**Crystals that contain oxygen: band gap and effective electron mass**

This table gives the band gap and effective electron mass of 6 crystals that contain oxygen as calculated with r2SCAN in VASP 6.6.1. The geometries come from a prior relaxation with PBEsol, a method other than the one used for the properties. Mean atomic masses were worked out from the formulas and do not depend on the method of calculation.

| crystal | band gap (eV) | mean atomic mass (u) | electron mass (mₑ) |
|---|---|---|---|
| LuAl2BiO6 (P4/mmm) | 2.963 | 53.4 | 0.4 |
| K2TaNbO6 (Pm) | 2.325 | 44.8 | 0.5 |
| BaSrTi2O6 (P4/mmm) | 2.226 | 41.7 | 0.6 |
| BaSrTi2O6 (Fm-3m) | 2.227 | 41.7 | 0.6 |
| Nb2PbO6 (P-31m) | 2.340 | 54.3 | 1.1 |
| LaScO3 (P2/m) | 3.218 | 46.4 | 1.2 |

As a rule, where the mean atomic mass is higher, the band gap is larger too. Compare Nb2PbO6 with LaScO3: although Nb2PbO6 has the higher mean atomic mass, 54.3 u as opposed to 46.4 u, its band gap (2.340 eV) is smaller than that of LaScO3 (3.218 eV). Of all crystals in the table, LaScO3 has the largest band gap, at 3.218 eV, and BaSrTi2O6 (P4/mmm) the smallest, at 2.226 eV.